**Work function, density of states near the Fermi level, net spin moment per atom and surface energy across films with (001) faces that contain cobalt**

The table lists the work function, density of states near the Fermi level, net spin moment per atom and surface energy of 8 films with (001) faces that contain cobalt. All values were calculated with PBE in SIESTA.

| crystal | crystal structure | film | work function (eV) | DOS within 0.2 eV of the Fermi level (states/eV per atom) | net moment per atom (μB) | surface energy (J/m²) |
|---|---|---|---|---|---|---|
| MnFe2Co2(001) | C2/m | 4.5 Å | 3.7 | 1.11 | 2.33 | 2.96 |
| Co(001) | fcc | 19.4 Å | 4.3 | 1.16 | 1.70 | 2.78 |
| Fe2Co(001) | Fmmm | 18.1 Å | 4.5 | 0.69 | 2.36 | 2.77 |
| Fe2Co3(001) | I4/mmm | 21.2 Å | 3.6 | 0.67 | 2.14 | 2.77 |
| FeCoNi(001) | P2/m | 12.3 Å | 4.6 | 0.84 | 1.69 | 2.41 |
| Fe2CoRh(001) | Cmcm | 8.3 Å | 4.6 | 0.72 | 2.18 | 2.25 |
| Co2Cu(001) | P2/m | 6.2 Å | 4.7 | 1.00 | 1.17 | 2.00 |
| CoCu2(001) | I4/mmm | 5.5 Å | 4.6 | 0.88 | 0.56 | 1.86 |

Of all entries, Co2Cu(001) has the largest work function (4.7 eV) and Fe2Co3(001) the smallest work function (3.6 eV). As a rule, a higher surface energy comes with a smaller work function here, with some exceptions. Co(001) and Fe2Co3(001) go against this. Co(001) has the higher surface energy (2.78 J/m² against 2.77 J/m²), yet its work function is larger (4.3 eV against 3.6 eV).